**Calculated density, Poisson's ratio and mean nearest-neighbour distance of crystals of space group Pm**

For 12 crystals of space group Pm we give the density, Poisson's ratio and mean nearest-neighbour distance. All values were computed with PET-OMat-S using UPET.

```
crystal        density (g/cm³)  Poisson's ratio  mean nearest-neighbour distance (Å)
Co2Ni2SiGe3               7.65           0.3294                               2.3274
Si4GeSn2C5                4.83           0.2096                               1.9725
TaNi2PtSi4                8.77           0.3655                               2.3508
AlGaTl4Sb6                6.35           0.3024                               2.8016
MgZn3Te2SeS               4.60           0.3007                               2.5038
Si3Ge2SnN8                4.49           0.2825                               1.7918
Ti2V2Si3Ge                5.12           0.2744                               2.4763
Y3Sc3FeSbP                4.94           0.2660                               2.8098
Ni3IrSi2Ge2               8.71           0.3230                               2.3565
ZrHf4Ti2IrSi8             8.42           0.2853                               2.5441
Al4Ga2Sb3P3               3.87           0.2589                               2.4808
Cd4TeSeS2                 5.07           0.3578                               2.6239
```

The extremes of density are TaNi2PtSi4 with 8.77 g/cm³ and Al4Ga2Sb3P3 with 3.87 g/cm³. On the whole, the density is higher where the Poisson's ratio is higher. The tendency does not hold for Cd4TeSeS2 and ZrHf4Ti2IrSi8. Although Cd4TeSeS2 has the higher Poisson's ratio of the two (0.3578, 0.2853), its density of 5.07 g/cm³ is lower than the 8.42 g/cm³ of ZrHf4Ti2IrSi8. Likewise, MgZn3Te2SeS and Ti2V2Si3Ge do not follow the pattern. MgZn3Te2SeS has the higher Poisson's ratio, 0.3007 against 0.2744. Its density, however, is lower than the one obtained for Ti2V2Si3Ge: 4.60 g/cm³ compared with 5.12 g/cm³. Si3Ge2SnN8 (0.2825) and ZrHf4Ti2IrSi8 (0.2853) are close in Poisson's ratio. Their densities, 4.49 g/cm³ and 8.42 g/cm³, are not. Splitting the table, the 3 crystals that contain nickel average 8.38 g/cm³ in density, while the others average 5.30 g/cm³.